The band gaps of crystals of space group R3m

This table holds calculated band gaps for 9 crystals of space group R3m. The method was PBEsol, run in FLEUR. All structures had first been relaxed with PBE. Mean atomic mass depends only on the formula. It is not a result of the calculations.

<table>
<tr><th>crystal</th><th>mean atomic mass (u)</th><th>band gap (eV)</th></tr>
<tr><td>SiC</td><td>20.05</td><td>1.85</td></tr>
<tr><td>ScAlN2</td><td>24.99</td><td>2.91</td></tr>
<tr><td>B2AsN</td><td>27.64</td><td>0.00</td></tr>
<tr><td>MgZn4O5</td><td>36.58</td><td>0.86</td></tr>
<tr><td>AlInP2</td><td>50.94</td><td>1.29</td></tr>
<tr><td>TaSiC2</td><td>58.26</td><td>0.00</td></tr>
<tr><td>WSiC2</td><td>58.99</td><td>0.00</td></tr>
<tr><td>Si3Ge7</td><td>59.27</td><td>0.33</td></tr>
<tr><td>SrHfNi2Sb2</td><td>104.50</td><td>0.00</td></tr>
</table>

Crystals with a larger band gap mostly have a lower mean atomic mass. Check Si3Ge7 and B2AsN for yourself. Si3Ge7 has the larger band gap (0.33 eV, against 0.00 eV for B2AsN), yet its mean atomic mass (59.27 u) is higher than that of B2AsN (27.64 u).